## Calculated transverse speed of sound and bulk modulus of crystals of space group F-43m

We calculate the transverse speed of sound and bulk modulus of 13 crystals of space group F-43m. We use PET-MAD-S 1.6 and run the calculations in UPET 0.3.1. The table below shows the results.

| crystal | transverse speed of sound (km/s) | bulk modulus (GPa) |
|---|---|---|
| TiCu4Ir | 2.833 | 184 |
| ScTiIr4 | 2.520 | 242 |
| TiAlIrW | 2.041 | 209 |
| MgHfZn4 | 1.962 | 86 |
| KNaNiF6 | 1.946 | 29 |
| InCu4Sn | 1.838 | 96 |
| LuYZnOs | 1.814 | 97 |
| Cu4AuSn | 1.809 | 115 |
| MoTeS | 1.373 | 52 |
| CsNaGeBr6 | 1.321 | 15 |
| LiInPtSn | 1.298 | 90 |
| CsRbPtI6 | 1.074 | 10 |
| InBH4S | 0.697 | 57 |

CsRbPtI6 shows the lowest bulk modulus, 10 GPa. ScTiIr4 shows the highest, 242 GPa. The table shows a trend. The bulk modulus is usually higher in crystals whose transverse speed of sound is higher. Cu4AuSn has a transverse speed of sound of 1.809 km/s and a bulk modulus of 115 GPa. MgHfZn4 has a higher transverse speed of sound, 1.962 km/s. Its bulk modulus, 86 GPa, is nonetheless lower. This pair goes against the trend. We see the same break with KNaNiF6 and LiInPtSn. For KNaNiF6, the transverse speed of sound is 1.946 km/s and the bulk modulus is 29 GPa. For LiInPtSn, the transverse speed of sound is 1.298 km/s and the bulk modulus is 90 GPa. So KNaNiF6 has the higher transverse speed of sound, yet its bulk modulus is lower. The 3 crystals that contain iridium have a mean bulk modulus of 212 GPa. The others have a mean of 65 GPa.

These calculations do not show whether all of these crystals can be made. Some of them exist only on paper.